**A comparison of density and lattice parameter a among crystals of space group Pa-3**

The table below lists the density and lattice parameter a of 7 crystals of space group Pa-3, calculated with PET-MAD-S 1.6+D3(BJ) in UPET. The mean atomic mass is not a calculated result. It follows directly from the chemical formula.

```
crystal  density (g/cm³)  mean atomic mass (u)  a (Å)
N                  1.075                 14.01  5.573
ZnN2O6             3.055                 21.04  7.439
TiO2               4.669                 26.62  4.843
HfS2               6.603                 80.87  6.249
SnO2               7.612                 50.24  5.085
HfSe2              7.928                112.14  6.557
HfO2              10.251                 70.16  5.147
```

- On the whole, the higher the density, the higher the mean atomic mass.
- The trend has exceptions. SnO2 has a higher density than HfS2 (7.612 g/cm³ against 6.603 g/cm³), yet its mean atomic mass, 50.24 u, is lower than that of HfS2, 80.87 u.
- The lower density of HfS2 despite its heavier atoms comes from the room they occupy. Each atom takes up 20.3 Å³, compared with 11.0 Å³ in SnO2.
- In HfO2 10.251 g/cm³, HfS2 6.603 g/cm³, HfSe2 7.928 g/cm³, only one element changes down a group, yet the density neither rises nor falls throughout.